What follows are calculated mean nearest-neighbour distance, density and band gap for 12 crystals that contain magnesium. I did the calculations in VASP 6.6.1 at the r2SCAN+SOC level. The mean atomic mass I list is simply worked out from the formula of each crystal.

```
crystal,structure,mean atomic mass (u),mean nearest-neighbour distance (Å),density (g/cm³),band gap (eV)
Mg2Sn,antifluorite,55.77,2.931,3.585,0.0
MgCd4Te3Se2,I-4m2,101.47,2.730,5.272,1.0
MgTe,wurtzite,75.95,2.797,3.736,2.9
MgSn,R-3m,71.51,3.018,4.958,0.0
MgHf,R-3m,101.40,3.050,7.740,0.0
MgO,wurtzite,20.15,1.968,2.851,4.2
Mg2Pb,antifluorite,85.27,2.951,5.368,0.0
MgPb4Te3Se2,I-4m2,139.38,2.954,5.795,0.5
Mg2Si,antifluorite,25.56,2.740,2.010,0.4
MgTe,zinc blende,75.95,2.798,3.739,2.8
Sr3MgO4,Pm-3m,43.90,2.506,4.633,2.7
MgSc,CsCl type,34.63,3.116,2.469,0.0
```

As far as I can see, mean nearest-neighbour distance tends to drop as band gap rises in this set. I'd point out MgTe (wurtzite) and MgCd4Te3Se2 as a counterexample. MgTe (wurtzite) has a band gap of 2.9 eV and MgCd4Te3Se2 one of 1.0 eV, while their mean nearest-neighbour distances are 2.797 Å and 2.730 Å, so the mean nearest-neighbour distance of MgTe (wurtzite) is larger.